Below are 10 copper vacancies in crystals that contain oxygen. For each one, the table gives outward shift of the neighbours and maximum shift of a host atom. The values come from PBE calculations in Quantum ESPRESSO 7.5.

```
crystal    crystal structure                                                                defect  mean outward shift of neighbours (Å)  max. shift of a host atom (Å)
KNb2CuO6                 R32                                          Cu vacancy, cell of 39 atoms                                  0.30                           0.30
Ba2CuSeO2             P4/mmm                                          Cu vacancy, cell of 23 atoms                                  0.20                           0.20
CuO                 P4_2/mmc                                          Cu vacancy, cell of 31 atoms                                  0.19                           0.20
SrCaCu2O4             P4/mmm                                          Cu vacancy, cell of 31 atoms                                  0.13                           0.13
Ba2YCu3O7               Pmmm                            Cu vacancy (site 1 of 2), cell of 25 atoms                                  0.11                           0.27
GaInCu2O4              P-3m1                                          Cu vacancy, cell of 31 atoms                                  0.07                           0.09
AlInCu2O4               R-3m                                          Cu vacancy, cell of 31 atoms                                  0.07                           0.08
GaCuO2              P6_3/mmc  Cu vacancy, −1% biaxial strain in the (0001) plane, cell of 31 atoms                                  0.05                           0.05
CuBiSeO               P4/nmm                                          Cu vacancy, cell of 31 atoms                                 -0.02                           0.07
Cu2O                   Pn-3m                                          Cu vacancy, cell of 23 atoms                                 -0.11                           0.11
```

Compare outward shift of the neighbours and maximum shift of a host atom. In most cases, the crystal with the larger outward shift of the neighbours also has the larger maximum shift of a host atom. Compare the Cu vacancy in AlInCu2O4 with the Cu vacancy in Cu2O. The Cu vacancy in AlInCu2O4 has the larger outward shift of the neighbours: 0.07 Å against -0.11 Å. Its maximum shift of a host atom is smaller, though: 0.08 Å against 0.11 Å. The Cu vacancy in KNb2CuO6 has the largest maximum shift of a host atom, at 0.30 Å. The Cu vacancy in GaCuO2 has the smallest, at 0.05 Å.